# Crystals that contain manganese: maximum atomic spin moment, density of states near the Fermi level and degree of spin polarisation near the Fermi level

For 8 crystals that contain manganese, the table gives the maximum atomic spin moment, density of states near the Fermi level and degree of spin polarisation near the Fermi level. These are calculated values, obtained with PW91 in GPAW 26.7.0. The atomic positions and cell shapes come from an earlier relaxation with PBEsol. The mean atomic mass column is read off the formula of each crystal and was not calculated.

```
crystal             mean atomic mass (u)  max. spin moment of an atom (μB)  DOS within 0.2 eV of the Fermi level (states/eV per atom)  degree of spin polarisation (%)
Mn2Pt2SnSb (R3m)                     123                             3.595                                                        0.4                             24.5
MnNi6Pt (P4/mmm)                      75                             2.977                                                        1.5                             29.0
Mn2Cu3 (C2/m)                         60                             2.933                                                        0.7                             23.0
MnNi3 (Cu3Au type)                    58                             2.989                                                        1.1                             12.2
YMnSi (P4/nmm)                        57                             1.900                                                        0.8                             39.8
CaMn2AsP (I4mm)                       51                             1.522                                                        0.6                             25.0
MnCo2Si (Heusler)                     50                             2.900                                                        0.3                             99.2
MnSi (P2_13)                          42                             0.972                                                        0.6                             44.1
```

Of all the crystals in the table, Mn2Pt2SnSb has the largest maximum atomic spin moment, 3.595 μB, and MnSi the smallest, 0.972 μB. As a rule of thumb, a larger maximum atomic spin moment goes with a higher mean atomic mass in this table, with some exceptions. One exception: MnNi3 has a larger maximum atomic spin moment than MnNi6Pt (2.989 μB against 2.977 μB), while its mean atomic mass is lower (58 u against 75 u). The 3 crystals that contain silicon have a mean maximum atomic spin moment of 1.924 μB, the others one of 2.803 μB.